**Density and volume per atom for crystals that contain niobium**

We calculated the density and volume per atom of 14 crystals that contain niobium. The method was SevenNet-0, and the program was SevenNet. The results are in the table.

```
crystal            structure  density (g/cm³)  volume per atom (Å³)
Nb2VW3                  Cmmm            13.29                  16.4
Zr3Nb3Hg2                R-3             9.70                  20.4
TaNb3C4                Pm-3m             9.26                  11.4
NbMo                    Cmmm             9.22                  17.0
HfTiTaNbB8              Pmmm             8.79                   9.2
ErNbInC               P6_3mc             8.76                  18.3
TaNbSi2                 R-3m             8.20                  16.7
Nb8Ni2SiSn              P422             8.19                  17.0
Nb3Te4                P6_3/m             7.07                  26.5
Ti2Nb3CN4               Immm             6.96                  10.5
NbSi2                 I4/mmm             5.50                  15.0
Nb2SbO7F                Amm2             5.23                  12.7
NaNbO3      cubic perovskite             4.22                  12.9
Nb2S5                 I4/mmm             2.38                  34.5
```

We looked for a link between density and volume per atom. The table showed none that was clear. Density was found as mass per atom over volume per atom. The mass was in u and the volume in Å³. The factor 1.6605 turned this into g/cm³. The mean volume per atom was 12.4 Å³ for the 3 crystals that contain tantalum. It was 18.3 Å³ for all other crystals. The density was almost equal for Nb3Te4 (7.07 g/cm³) and Ti2Nb3CN4 (6.96 g/cm³). The volume per atom was not: 26.5 Å³ and 10.5 Å³.